Below are the formation energy and density of states near the Fermi level of 9 crystals of space group I4mm. All values come from calculations with r2SCAN in the unnamed code.

```
crystal,formation energy (eV/atom),DOS within 0.2 eV of the Fermi level (states/eV per atom)
LaZnNi2Si,-0.53,0.81
BaSrIrO4,-2.14,0.52
ZrHfCu,-0.15,0.50
InNiAg,0.05,0.47
TiAlAg,-0.22,0.45
Al6CuRuMo,-0.06,0.39
HfWSi,-0.21,0.37
LiLaSi3,-0.34,0.33
NbWO5,-2.36,0.27
```

The density of states near the Fermi level ranges from 0.27 states/eV per atom for NbWO5 to 0.81 states/eV per atom for LaZnNi2Si. In this table, the density of states near the Fermi level and the formation energy show no clear relation to each other.